Lattice parameter a and density of crystals of space group Aem2

Using GPAW with PBEsol, lattice parameter a and density were calculated for 12 crystals of space group Aem2. The table gives the results. No calculation lies behind the mean atomic mass. It is fixed by the composition in the formula.

| crystal | a (Å) | density (g/cm³) | mean atomic mass (u) |
|---|---|---|---|
| Ga2HgS4 | 7.7893 | 5.0 | 66.90 |
| CaZrTiPbO6 | 7.9290 | 6.1 | 48.24 |
| ZnIn2Se4 | 8.0206 | 5.5 | 87.27 |
| GaInHgSe4 | 8.0802 | 6.3 | 100.15 |
| ZnCu2SiTe4 | 8.3641 | 5.8 | 91.37 |
| CdGeAs2 | 8.3652 | 5.5 | 83.72 |
| GaAgTeS | 8.3997 | 5.5 | 84.31 |
| ZnCu2GeTe4 | 8.4541 | 6.1 | 96.94 |
| CdAg2SnSe4 | 8.4752 | 5.8 | 95.34 |
| GaInHgTe4 | 8.6418 | 6.5 | 127.93 |
| ZnCu2PbTe4 | 8.7429 | 6.6 | 113.76 |
| WMoSi2Ge2 | 9.1972 | 9.4 | 80.20 |

Sorting by lattice parameter a puts the crystals roughly, but not strictly, in order of rising density. Not every pair fits. GaAgTeS has 8.3997 Å for the lattice parameter a and CaZrTiPbO6 has 7.9290 Å, but the density of GaAgTeS (5.5 g/cm³) is lower than that of CaZrTiPbO6 (6.1 g/cm³). Mean lattice parameter a: 8.6722 Å for the 3 crystals that contain germanium, 8.2714 Å for all others.